The band gap and formation energy in this table belong to 8 crystals of three elements and result from calculations with optB88-vdW in SIESTA. Note the difference in origin: the calculations give the other values, while the formula gives the mean atomic mass.

| crystal | structure | band gap (eV) | formation energy (eV/atom) | mean atomic mass (u) |
|---|---|---|---|---|
| Hg3TeS2 | P3m1 | 0.0 | -0.342 | 132.25 |
| Zr3Au4Pb2 | P-62m | 0.0 | -0.210 | 163.99 |
| Co2GeP | P-6m2 | 0.0 | -0.293 | 55.37 |
| AlIn4As5 | R3m | 0.0 | -0.301 | 86.09 |
| Bi2SeO2 | I4/mmm | 0.3 | -1.108 | 105.79 |
| GaIn3O6 | R3 | 1.0 | -1.902 | 51.02 |
| PbSeO3 | P2_1/m | 2.7 | -1.012 | 66.83 |
| Si2GeN4 | Pm | 3.4 | -0.919 | 26.40 |

Sort the table by band gap, and the formation energy mostly decreases along it. Si2GeN4 does not fit this tendency: its band gap is larger than that of Bi2SeO2 (3.4 eV against 0.3 eV), yet its formation energy is higher, -0.919 eV/atom against -1.108 eV/atom.